A look at mean nearest-neighbour distance and ionisation energy in films that contain germanium

None of the values below were measured. The mean nearest-neighbour distance and ionisation energy of these 13 films that contain germanium were calculated with PBE in GPAW 26.7.0.

```
crystal            crystal structure    film  mean nearest-neighbour distance (Å)  ionisation energy (eV)
GeTe(11-20)                      R3m   8.5 Å                                2.808                    4.75
Mg2Ge(111)              antifluorite   3.7 Å                                2.737                    3.53
GePbSe2(110)                  P4/mmm  14.9 Å                                2.813                    4.33
Ge2SnPb(11-20)                  P3m1   8.9 Å                                2.702                    4.42
GeSn2C(11-20)                    R3m   6.0 Å                                2.213                    4.35
GeSe2(100)                      Fdd2   9.8 Å                                2.372                    5.45
Si2GeC(010)                       Cm   3.4 Å                                1.948                    4.85
Ge4SnTe4S(010)                    Cm   6.3 Å                                2.649                    4.91
SrCaGe(001)                     Pnma  18.4 Å                                3.102                    2.53
GeO2(0001)                    P3_121   7.7 Å                                1.784                    8.21
BeGeAs2(11-20)                   R3m   7.7 Å                                2.291                    4.99
GeSn2Te2Se(11-20)               P3m1   6.5 Å                                2.736                    4.69
GeSnO4(100)                     Cmmm   6.5 Å                                1.911                    8.12
```

Where the ionisation energy is higher, the mean nearest-neighbour distance is mostly smaller. Not every pair fits. With an ionisation energy of 4.75 eV, GeTe(11-20) is ahead of GeSn2C(11-20) at 4.35 eV, but its mean nearest-neighbour distance of 2.808 Å is larger than the 2.213 Å of GeSn2C(11-20). Although Si2GeC(010) and Ge4SnTe4S(010) share nearly the same ionisation energy (4.85 eV and 4.91 eV), they differ clearly in mean nearest-neighbour distance, with 1.948 Å and 2.649 Å.